**Calculated density of states near the Fermi level and defect formation energy for point defects in crystals that contain copper**

For 11 point defects in crystals that contain copper, the density of states near the Fermi level and defect formation energy given here were computed with PBEsol, using SIESTA.

| crystal | crystal structure | defect | DOS within 0.4 eV of the Fermi level (states/eV per atom) | defect formation energy (eV) |
|---|---|---|---|---|
| ScZrCu2 | P4/mmm | Sc-on-Cu antisite, cell of 32 atoms | 1.1 | 1.29 |
| Hf2Cu | I4/mmm | Hf vacancy, −1% biaxial strain in the (001) plane, cell of 26 atoms | 0.7 | 3.33 |
| CoCuSn2 | P-3m1 | Sn-on-Cu antisite, cell of 36 atoms | 0.6 | 0.69 |
| CuSe2 | Pnnm | Cu-on-Se antisite, cell of 24 atoms | 0.5 | 1.33 |
| CuS2 | Pa-3 | S interstitial, cell of 25 atoms | 0.4 | 2.67 |
| CuRh2Se4 | spinel | Se interstitial, cell of 29 atoms | 0.4 | 2.22 |
| La2CuPdSb4 | P-4m2 | Sb-on-Cu antisite, cell of 32 atoms | 0.4 | 0.85 |
| ZrCuSi2 | P4/nmm | Cu vacancy, cell of 31 atoms | 0.4 | 1.61 |
| FeCuSe2 | P-42m | Fe-on-Cu antisite (10-fold site), cell of 32 atoms | 0.4 | -0.10 |
| YTaCu2Si4 | P4mm | Cu-on-Ta antisite, cell of 32 atoms | 0.4 | 2.98 |
| AlCu | P2_1/m | Al vacancy (10-fold site), cell of 31 atoms | 0.3 | 0.93 |

Of the crystals in the table, the Hf vacancy in Hf2Cu has the highest defect formation energy, at 3.33 eV, and the Fe-on-Cu antisite in FeCuSe2 has the lowest, at -0.10 eV. Across these crystals, knowing the density of states near the Fermi level says little about the defect formation energy.